For 7 crystals that contain oxygen, the table gives the maximum zone-centre phonon frequency without LO shift, longitudinal speed of sound and transverse speed of sound as calculated with PET-OMat-S in UPET.

```
crystal    structure  max. phonon at Γ, no LO shift (cm⁻¹)  longitudinal speed of sound (km/s)  transverse speed of sound (km/s)
MgSn3O4         Amm2                                   500                                 4.1                              2.14
TiFe2BiO6         R3                                   610                                 5.5                              2.43
Sc2AlBiO6         R3                                   633                                 6.6                              3.39
MoP2O8          Pnnm                                  1223                                 6.7                              3.44
VCuGe2O6          R3                                   679                                 6.9                              3.55
ReMoO6          P4mm                                   911                                 7.0                              3.92
WO3           P4/nmm                                   985                                 7.6                              4.32
```

Of all crystals listed, WO3 shows the highest transverse speed of sound, at 4.32 km/s, while MgSn3O4 shows the lowest, at 2.14 km/s. Every crystal holds the same rank in longitudinal speed of sound as in transverse speed of sound.